Here are 6 crystals of space group Cmcm that contain nitrogen. We calculated their net spin moment per atom and mean nearest-neighbour distance with PBEsol, using VASP.

```json
[
  {"crystal": "NiCN2", "net moment per atom (μB)": 0.0, "mean nearest-neighbour distance (Å)": 1.44},
  {"crystal": "FeCN2", "net moment per atom (μB)": 0.0, "mean nearest-neighbour distance (Å)": 1.45},
  {"crystal": "GdCN2F", "net moment per atom (μB)": 1.4, "mean nearest-neighbour distance (Å)": 1.66},
  {"crystal": "NdCN2F", "net moment per atom (μB)": 0.6, "mean nearest-neighbour distance (Å)": 1.69},
  {"crystal": "Fe3GeN", "net moment per atom (μB)": 0.8, "mean nearest-neighbour distance (Å)": 1.99},
  {"crystal": "CrNO4", "net moment per atom (μB)": 0.2, "mean nearest-neighbour distance (Å)": 1.53}
]
```

Put the mean nearest-neighbour distance next to the net spin moment per atom. Mostly, when one goes up, so does the other. Here's an exception. The mean nearest-neighbour distance of NdCN2F, 1.69 Å, is larger than the 1.66 Å of GdCN2F. Even so, the net spin moment per atom of NdCN2F is smaller: 0.6 μB, where GdCN2F has 1.4 μB. The mean nearest-neighbour distance runs from 1.44 Å for NiCN2 up to 1.99 Å for Fe3GeN.